Below you'll find formation energy and density for 11 crystals that contain silver. These are calculated values. I used UPET with PET-OMAD-S+D3(BJ).

```
crystal,formation energy (eV/atom),density (g/cm³)
Li5AgCl6 (C2/m),-1.712,3.03
Cs2AgSbCl6 (Fm-3m),-1.420,4.14
CsRbAgSbCl6 (F-43m),-1.387,3.89
K2LuAgI6 (Fm-3m),-1.299,4.86
CaMgAlAgS4 (I-4),-1.270,3.02
YAgSe2 (P3m1),-1.158,6.06
Ca3Ag3AsP2 (P-62m),-0.862,5.74
Ca3Ag3SbAsP (P-6),-0.804,6.17
AlAgSeS (Cc),-0.642,4.75
AgCl (rock salt),-0.428,6.16
GaAg2BTe2Se2 (C2),-0.046,6.37
```

Of all these crystals, GaAg2BTe2Se2 has the highest density and CaMgAlAgS4 the lowest. The values are 6.37 g/cm³ and 3.02 g/cm³. Crystals with a higher formation energy mostly have a higher density as well. It's a tendency, not a rule. CaMgAlAgS4 and Cs2AgSbCl6 go against this. CaMgAlAgS4 has the higher formation energy of the two (-1.270 eV/atom against -1.420 eV/atom), but its density is lower: 3.02 g/cm³ against 4.14 g/cm³. There is a further exception in AlAgSeS and YAgSe2. AlAgSeS has the higher formation energy (-0.642 eV/atom against -1.158 eV/atom), but its density of 4.75 g/cm³ is lower than the 6.06 g/cm³ of YAgSe2. I split the table. The 3 crystals that contain selenium average 5.73 g/cm³ in density. The remaining ones average 4.63 g/cm³.